# Computed density and mean nearest-neighbour distance for a set of crystals of four elements

For 6 crystals of four elements, the density and mean nearest-neighbour distance were calculated with PBE+D3(BJ), using GPAW. The results are given in the table below. The mean atomic mass in the table is not a result of the calculations. It follows directly from the formula.

| crystal | density (g/cm³) | mean atomic mass (u) | mean nearest-neighbour distance (Å) |
|---|---|---|---|
| MoGeP2F4 (Amm2) | 3.2 | 38.31 | 1.92 |
| SiGeCO2 (C222_1) | 4.2 | 28.94 | 1.75 |
| HfTiBr6Cl2 (P2) | 4.3 | 77.67 | 2.45 |
| Zr3TiTe4Se4 (P3m1) | 6.3 | 95.65 | 2.73 |
| TiWTeS3 (P3m1) | 6.6 | 75.91 | 2.47 |
| NbWSe2S2 (Pmm2) | 7.2 | 83.13 | 2.48 |

The mean nearest-neighbour distance and the mean atomic mass mostly move in the same direction. A crystal with a larger mean nearest-neighbour distance usually also has a higher mean atomic mass. One exception: TiWTeS3 has a larger mean nearest-neighbour distance than HfTiBr6Cl2 (2.47 Å against 2.45 Å), while the mean atomic mass of TiWTeS3 is lower (75.91 u against 77.67 u). Of the crystals in the table, Zr3TiTe4Se4 has the largest mean nearest-neighbour distance, at 2.73 Å, and SiGeCO2 has the smallest, at 1.75 Å.